With PBE in GPAW 26.7.0, the maximum shift of a host atom, defect formation energy and outward shift of the neighbours were calculated for 9 silicon vacancies in crystals that contain germanium, and the table collects the results.

| crystal | crystal structure | defect | max. shift of a host atom (Å) | defect formation energy (eV) | mean outward shift of neighbours (Å) |
|---|---|---|---|---|---|
| Si13Ge3 | R3m | Si vacancy (site 3 of 5), cell of 31 atoms | 0.9 | 2.84 | 0.212 |
| SiGe | Pm | Si vacancy (site 1 of 4), cell of 31 atoms | 0.5 | 3.15 | -0.198 |
| SiGe2 | P3m1 | Si vacancy (next to 4 Ge), cell of 35 atoms | 0.5 | 2.24 | -0.307 |
| Si7Ge2C3 | Cm | Si vacancy (site 7 of 7), cell of 35 atoms | 0.4 | 2.99 | 0.345 |
| Si3Ge5 | P-42m | Si vacancy (site 1 of 2), −1% biaxial strain in the (001) plane, cell of 31 atoms | 0.4 | 2.52 | -0.280 |
| Si3Ge | R3m | Si vacancy (next to 3 Ge and 1 Si), cell of 27 atoms | 0.3 | 2.83 | -0.244 |
| Si9Ge5 | Cm | Si vacancy (site 6 of 9), cell of 27 atoms | 0.3 | 2.77 | -0.240 |
| Si7Ge3 | Cm | Si vacancy (site 3 of 7), cell of 29 atoms | 0.2 | 3.41 | -0.168 |
| Si7Ge | I-42m | Si vacancy (site 1 of 3), cell of 31 atoms | 0.2 | 3.44 | -0.172 |

The defect formation energy and the outward shift of the neighbours tend to increase together across the table. A counterexample is the Si vacancy in Si7Ge, whose defect formation energy of 3.44 eV is higher than the 2.99 eV of the Si vacancy in Si7Ge2C3, while its outward shift of the neighbours, -0.172 Å, is smaller than the 0.345 Å found for the Si vacancy in Si7Ge2C3. In the table, the largest outward shift of the neighbours belongs to the Si vacancy in Si7Ge2C3 (0.345 Å) and the smallest outward shift of the neighbours to the Si vacancy in SiGe2 (-0.307 Å).